The table lists the density, Young's modulus, Debye temperature and volume per atom of 10 crystals of space group Fmm2. All values were calculated with PET-OMat-S in UPET 0.3.1.

```
crystal	density (g/cm³)	Young's modulus (GPa)	elastic Debye temperature (K)	volume per atom (Å³)
In3Au12Sb	15.34	37.25	116.2	19.1
Ga3InAs2N2	5.70	107.38	340.6	18.3
GaIn3As2N2	5.92	86.92	286.8	20.8
Cu2HgGeTe2S2	6.01	52.88	208.1	24.9
Na3SbSe2S2	3.32	22.37	182.2	25.8
Mg6SbAs2P	2.99	65.22	334.6	24.9
Al2Ga5InSb2P6	4.16	95.12	348.0	23.6
Fe3NiB2	7.63	288.63	613.0	9.0
Rb2Pt3Se2S2	6.49	12.06	90.7	27.8
Cu3W4	15.10	167.91	277.1	14.5
```

- Fe3NiB2 has the highest Young's modulus in the table, 288.63 GPa. Rb2Pt3Se2S2 has the lowest Young's modulus, 12.06 GPa.
- Crystals with a larger volume per atom mostly have a lower Young's modulus. There are exceptions.
- Compare Mg6SbAs2P and In3Au12Sb. Mg6SbAs2P has the larger volume per atom, 24.9 Å³ against 19.1 Å³. But its Young's modulus is higher, 65.22 GPa against 37.25 GPa.
- Mean Young's modulus: 29.10 GPa for the 3 crystals that contain sulfur, 121.20 GPa for the others.